# The maximum zone-centre phonon frequency without LO shift and elastic constant C44 of crystals of space group P3m1 that contain carbon

For 9 crystals of space group P3m1 that contain carbon, the table gives the maximum zone-centre phonon frequency without LO shift and elastic constant C44 as MACE-MPA-0 calculations in MACE yield them.

```
crystal,"max. phonon at Γ, no LO shift (cm⁻¹)",C44 (GPa)
Nb4MoCN4,572.5,96.36
ZrTaC,436.6,21.30
NbWC,445.7,43.90
Si6GeSn2C7,823.5,43.44
HfHgCO,508.4,20.87
Al5Ga5P2C6,708.4,46.47
WMoGeC,457.2,66.35
NbGeC2,678.0,22.39
CdGeCO,744.3,24.11
```

The maximum zone-centre phonon frequency without LO shift and the elastic constant C44 show no clear relation in this table. A mean maximum zone-centre phonon frequency without LO shift of 675.8 cm⁻¹ characterizes the 4 crystals that contain germanium, while the remaining crystals average 534.3 cm⁻¹. ZrTaC has the lowest maximum zone-centre phonon frequency without LO shift of the set and Si6GeSn2C7 the highest, with 436.6 cm⁻¹ and 823.5 cm⁻¹.